**Band gap, electron affinity, layer spacing and ionisation energy calculated for sheets that contain tin**

We calculated the band gap, electron affinity, layer spacing and ionisation energy of 8 sheets that contain tin with LDA, using CP2K, and collect the results in the table below.

```json
[
  {"crystal": "SnF4", "form": "4 layers", "band gap (eV)": 3.349, "electron affinity (eV)": 7.9, "layer spacing (Å)": 3.728, "ionisation energy (eV)": 11.27},
  {"crystal": "ZrTiSn2S8", "form": "2 layers", "band gap (eV)": 0.644, "electron affinity (eV)": 6.0, "layer spacing (Å)": 5.619, "ionisation energy (eV)": 6.67},
  {"crystal": "SnS2", "form": "4 layers", "band gap (eV)": 1.119, "electron affinity (eV)": 5.4, "layer spacing (Å)": 5.608, "ionisation energy (eV)": 6.55},
  {"crystal": "GeSn3Se8", "form": "2 layers", "band gap (eV)": 0.264, "electron affinity (eV)": 5.7, "layer spacing (Å)": 5.795, "ionisation energy (eV)": 5.97},
  {"crystal": "SnSe2", "form": "5 layers", "band gap (eV)": 0.370, "electron affinity (eV)": 5.5, "layer spacing (Å)": 5.891, "ionisation energy (eV)": 5.85},
  {"crystal": "SnSb2Te4", "form": "2 layers", "band gap (eV)": 0.319, "electron affinity (eV)": 4.5, "layer spacing (Å)": 13.587, "ionisation energy (eV)": 4.84},
  {"crystal": "SnO", "form": "2 layers", "band gap (eV)": 0.821, "electron affinity (eV)": 3.9, "layer spacing (Å)": 4.692, "ionisation energy (eV)": 4.77},
  {"crystal": "SnPbO2", "form": "2 layers", "band gap (eV)": 1.069, "electron affinity (eV)": 2.7, "layer spacing (Å)": 4.710, "ionisation energy (eV)": 3.80}
]
```

For the majority of entries, a crystal whose band gap is larger than that of another has a smaller layer spacing. Comparing SnS2 and SnO shows a deviation from this behaviour, since SnS2 combines a larger band gap (1.119 eV against 0.821 eV) with a layer spacing that is larger (5.608 Å against 4.692 Å). Values of the layer spacing span the interval between 3.728 Å, found for SnF4, and 13.587 Å, found for SnSb2Te4.